We look at 14 films with (11-20) faces. Their minimum direct gap and ionisation energy were calculated with LDA. The code was SIESTA 5.4.2.

| crystal | crystal structure | film | minimum direct gap (eV) | ionisation energy (eV) |
|---|---|---|---|---|
| MgCdS2(11-20) | P3m1 | 8.1 Å | 2.7 | 6.50 |
| NaBiF4(11-20) | R-3m | 8.0 Å | 4.0 | 6.49 |
| Zn2SeS(11-20) | P3m1 | 5.8 Å | 2.8 | 6.32 |
| Zn2CdSe3(11-20) | P3m1 | 8.1 Å | 1.9 | 5.98 |
| AlP(11-20) | wurtzite | 3.9 Å | 2.3 | 5.93 |
| CdHgSeS(11-20) | R3m | 8.5 Å | 1.2 | 5.90 |
| AlGaPN(11-20) | P3m1 | 3.5 Å | 2.5 | 5.75 |
| Zn2TeSe(11-20) | R3m | 8.3 Å | 1.9 | 5.66 |
| InAs(11-20) | wurtzite | 8.6 Å | 1.2 | 5.23 |
| GaInSbAs(11-20) | R3m | 4.3 Å | 1.6 | 5.16 |
| GaInSb2(11-20) | P3m1 | 4.4 Å | 1.3 | 5.13 |
| InSb(11-20) | wurtzite | 6.9 Å | 1.1 | 5.01 |
| Ge3Sn(11-20) | R3m | 8.5 Å, H-capped | 0.9 | 4.54 |
| CaBe2As2(11-20) | P-3m1 | 11.4 Å | 1.7 | 4.02 |

Ionisation energy and minimum direct gap tend to go together. Where the ionisation energy is higher, the minimum direct gap is usually larger too. The tendency does not hold for CdHgSeS(11-20) and CaBe2As2(11-20). The ionisation energy is 5.90 eV for CdHgSeS(11-20) and 4.02 eV for CaBe2As2(11-20). The minimum direct gap is 1.2 eV for CdHgSeS(11-20) and 1.7 eV for CaBe2As2(11-20), so smaller for CdHgSeS(11-20). A further exception is Zn2CdSe3(11-20) compared with AlGaPN(11-20). Zn2CdSe3(11-20) has a higher ionisation energy (5.98 eV vs. 5.75 eV), but its minimum direct gap is smaller (1.9 eV vs. 2.5 eV). The highest ionisation energy in the table belongs to MgCdS2(11-20). The lowest belongs to CaBe2As2(11-20).